For this report I calculated the maximum gap near the Fermi level and change in volume per atom of 10 point defects in crystals that contain selenium, using rev-vdW-DF2 in Quantum ESPRESSO, and the results are gathered in the table below.

| crystal | crystal structure | defect | max. gap near the Fermi level (eV) | change in volume (%) |
|---|---|---|---|---|
| Mo2SeS3 | P3m1 | Cl-doped, cell of 24 atoms | 0.55 | −1.23 |
| WMoTe2Se2 | P3m1 | 12.5% As | 0.28 | −0.97 |
| Mo2Te3Se | Pmm2 | Sb-doped, cell of 24 atoms | 0.34 | −0.75 |
| SbSeI | P2_1/c | Br-doped, cell of 36 atoms | 1.25 | −0.65 |
| Ge2SeS | Pmn2_1 | 12.5% As | 0.80 | −0.27 |
| WSeO | P-6m2 | 12.5% Nb | 0.21 | −0.27 |
| Se5S | P1 | 4% Sb | 0.45 | 0.01 |
| ScGe2SbSe5 | P3m1 | 5% Cl | 0.65 | 0.57 |
| CdPbSeS | P3m1 | Tl-doped, cell of 36 atoms | 0.41 | 0.81 |
| WTeSe | P-6m2 | 12.5% Ta | 0.34 | 1.08 |

Knowing the maximum gap near the Fermi level of a crystal in this table does not say much about its change in volume per atom. For the 3 crystals that contain tungsten, the average maximum gap near the Fermi level comes to 0.28 eV, against 0.64 eV for the remaining crystals. The maximum gap near the Fermi level is largest for Br-doped SbSeI, at 1.25 eV, and smallest for WSeO with 12.5% Nb, at 0.21 eV.